Here are 12 sheets that contain lead with their energy above the bulk and minimum direct gap. None of these numbers were measured. They come from PBE+D3(BJ) calculations run in GPAW.

```
crystal	form	energy above the bulk (J/m²)	minimum direct gap (eV)
MgPbO2	4 layers	0.35	1.7
ZnPbSe2	4 layers	0.34	0.8
HgPbTeSe	single layer	0.33	0.4
ZnPbTeSe	single layer	0.33	1.2
Sn3PbO4	3 layers	0.61	0.5
SnPb3O4	single layer	0.44	2.4
ZnPbTe2	single layer	0.33	1.5
PbO	4 layers	0.42	1.9
CdPbTe2	2 layers	0.35	0.9
SnPbO2	2 layers	0.42	1.8
K2Pb3C3O9F2	2 layers	0.52	3.1
SrPbI2Br2	2 layers	0.17	3.0
```

At the top for energy above the bulk stands Sn3PbO4, with 0.61 J/m². At the bottom stands SrPbI2Br2, with 0.17 J/m². There is no obvious pattern between the energy above the bulk and the minimum direct gap in these data.